**Computed values for crystals of space group P4/nmm: density, Poisson's ratio, formation energy and elastic constant C13**

The table covers 12 crystals of space group P4/nmm. Its columns give the density, Poisson's ratio, formation energy and elastic constant C13, as calculated with PBE in GPAW. The volumes from PBE tend to be slightly larger than measured ones, and the densities slightly lower.

```
crystal   density (g/cm³)  Poisson's ratio  formation energy (eV/atom)  C13 (GPa)
MnWAs              12.266             0.41                       0.160      171.7
WSiAs              10.114             0.30                      -0.066      123.1
MoSiAs              7.069             0.28                      -0.261      107.6
LiScCoH5            2.873             0.20                      -0.399       18.0
NaAgTe              5.476             0.33                      -0.548       21.9
ZrSiTe              6.000             0.15                      -0.822       21.0
NaLiTe              3.437             0.25                      -1.000       15.4
SrAgSeCl            5.170             0.32                      -1.419       28.2
CsLiBr2             3.588             0.34                      -1.764        4.4
CsLiBrCl            3.281             0.32                      -1.843        6.0
CsLiCl2             2.983             0.32                      -1.942        5.7
WO3                 6.728             0.25                      -2.157       78.3
```

Crystals with a higher density mostly have a higher elastic constant C13 as well. CsLiBr2 goes against this tendency when set beside LiScCoH5. Its density is higher (3.588 g/cm³ against 2.873 g/cm³). Its elastic constant C13 is lower (4.4 GPa against 18.0 GPa). ZrSiTe and SrAgSeCl likewise depart from the pattern. Although ZrSiTe has a higher density (6.000 g/cm³ versus 5.170 g/cm³), its elastic constant C13 is lower (21.0 GPa versus 28.2 GPa).